Density of states near the Fermi level and defect formation energy in a set of point defects in crystals that contain copper

Using VASP 6.6.1 with PBE+D3(BJ), we calculated the density of states near the Fermi level and defect formation energy for 6 point defects in crystals that contain copper. The table shows what came out.

| crystal | crystal structure | defect | DOS within 0.4 eV of the Fermi level (states/eV per atom) | defect formation energy (eV) |
|---|---|---|---|---|
| CuSn3O4 | Pmm2 | O vacancy (next to 2 Cu and 2 Sn), cell of 31 atoms | 0.2 | 2.22 |
| CuC2S2N2 | P-1 | S vacancy, cell of 27 atoms | 0.3 | 1.55 |
| Sr2CuBr2O2 | I4/mmm | Br vacancy, cell of 34 atoms | 0.1 | 2.53 |
| CuSe | P4/nmm | Se interstitial, cell of 33 atoms | 0.6 | 0.94 |
| CuTe | Pmmn | Cu vacancy, cell of 31 atoms | 0.4 | 0.37 |
| CuSnO2 | P4mm | Sn-on-Cu antisite, cell of 32 atoms | 0.3 | −2.23 |

On the whole, the density of states near the Fermi level goes down as the defect formation energy goes up: where the defect formation energy is higher, the density of states near the Fermi level tends to be lower. The tendency does not hold everywhere. Compare the Se interstitial in CuSe and the Sn-on-Cu antisite in CuSnO2: the defect formation energy is 0.94 eV for the Se interstitial in CuSe and −2.23 eV for the Sn-on-Cu antisite in CuSnO2, while the density of states near the Fermi level is 0.6 states/eV per atom for the Se interstitial in CuSe and 0.3 states/eV per atom for the Sn-on-Cu antisite in CuSnO2, so the density of states near the Fermi level of the Se interstitial in CuSe is higher. Of the crystals in the table, the Br vacancy in Sr2CuBr2O2 has the highest defect formation energy, at 2.53 eV, and the Sn-on-Cu antisite in CuSnO2 has the lowest defect formation energy, at −2.23 eV.

Each defect is neutral, and its energy is computed for atoms exchanged with the pure elements.